The maximum zone-centre phonon frequency without LO shift, volume per atom and density given here for 10 crystals that contain cadmium are calculated values, obtained with r2SCAN+rVV10 in VASP 6.6.1.

```
crystal             max. phonon at Γ, no LO shift (cm⁻¹)  volume per atom (Å³)  density (g/cm³)
MgCdHgTe3 (P3m1)                                     258                  34.4            5.800
CdO (P4/nmm)                                         463                  13.3            8.034
CdPbO2 (P4mm)                                        492                  17.1            8.532
CdSn3O4 (P4mm)                                       546                  17.2            6.423
MgCdHgS3 (P3m1)                                      359                  24.4            4.912
CdS (NiAs type)                                      278                  20.4            5.880
MgCdHgSe3 (P3m1)                                     287                  27.9            5.696
CdSe (rock salt)                                      99                  22.7            6.989
CdTe (zinc blende)                                   141                  34.7            5.739
CdI2 (CdI2 type)                                     135                  36.0            5.625
```

The maximum zone-centre phonon frequency without LO shift ranges from 99 cm⁻¹ for CdSe to 546 cm⁻¹ for CdSn3O4. Crystals with a higher maximum zone-centre phonon frequency without LO shift tend to have a smaller volume per atom. An exception is formed by MgCdHgTe3 and CdSe: MgCdHgTe3 has the higher maximum zone-centre phonon frequency without LO shift (258 cm⁻¹ against 99 cm⁻¹), yet its volume per atom is larger (34.4 Å³ against 22.7 Å³). CdSn3O4 and CdO constitute a further case that runs counter to the tendency. The maximum zone-centre phonon frequency without LO shift is higher for CdSn3O4, at 546 cm⁻¹ versus 463 cm⁻¹, whereas the volume per atom is larger for CdSn3O4 (17.2 Å³) than for CdO (13.3 Å³). In the series MgCdHgS3 359 cm⁻¹, MgCdHgSe3 287 cm⁻¹, MgCdHgTe3 258 cm⁻¹, one element is replaced by the next one down its group, and the maximum zone-centre phonon frequency without LO shift falls at each step. The mean maximum zone-centre phonon frequency without LO shift is 500 cm⁻¹ among the 3 crystals that contain oxygen and 222 cm⁻¹ among the others.